Crystals that contain indium and their computed band gaps

This table covers 8 crystals that contain indium. The columns give band gaps, calculated with PBE using ABINIT. These calculations start from structures already relaxed with LDA. The formula of each crystal fixes its mean atomic mass. The calculations play no part in it.

| crystal | structure | mean atomic mass (u) | band gap (eV) |
|---|---|---|---|
| In3Au | P4_2/mnm | 135 | 0.00 |
| In3Rh | P4_2/mnm | 112 | 0.00 |
| GaInSb2 | P3m1 | 107 | 0.00 |
| Al2InSb2As | I-4m2 | 81 | 0.48 |
| LuInN2 | P3m1 | 79 | 0.91 |
| Ga5InSbN5 | P3m1 | 55 | 0.00 |
| Al2Ga2InP5 | Imm2 | 46 | 1.46 |
| Al5InN6 | R3 | 28 | 3.12 |

The mean atomic mass and the band gap tend to move in opposite directions. The tendency does not hold for Al2InSb2As and Ga5InSbN5. Al2InSb2As has a higher mean atomic mass (81 u vs. 55 u). Its band gap is nonetheless larger (0.48 eV vs. 0.00 eV). The mean band gap is 1.69 eV among the 3 crystals that contain aluminium. It is 0.18 eV among the others.